The density and volume per atom shown here for 8 crystals of space group I4/mmm were not measured but calculated, with PBE+D3(BJ) as implemented in the unnamed plane-wave code. Unlike the other columns, the mean atomic mass was derived from the formula of each crystal rather than calculated.

\begin{tabular}{lrrr}
\hline
crystal & density (g/cm³) & mean atomic mass (u) & volume per atom (Å³) \\
\hline
RbSi2 & 2.152 & 47.2 & 36.43 \\
Al2Cu & 4.202 & 39.2 & 15.48 \\
BaO2 & 5.663 & 56.4 & 16.55 \\
SnSe & 6.168 & 98.8 & 26.61 \\
MoSi2 & 6.413 & 50.7 & 13.13 \\
Ga & 6.450 & 69.7 & 17.95 \\
PbSe & 8.235 & 143.1 & 28.85 \\
Hg & 13.058 & 200.6 & 25.51 \\
\hline
\end{tabular}

On the whole, the mean atomic mass increased with the density, so that crystals with a higher density mostly had a higher mean atomic mass. This did not hold for Al2Cu and RbSi2. The density of Al2Cu, 4.202 g/cm³, exceeded that of RbSi2, 2.152 g/cm³, but the mean atomic mass of Al2Cu was lower, at 39.2 u against 47.2 u. The heavier atoms of RbSi2 were outweighed by the space they occupied, 36.43 Å³ per atom against 15.48 Å³ for Al2Cu, and this made RbSi2 the less dense crystal.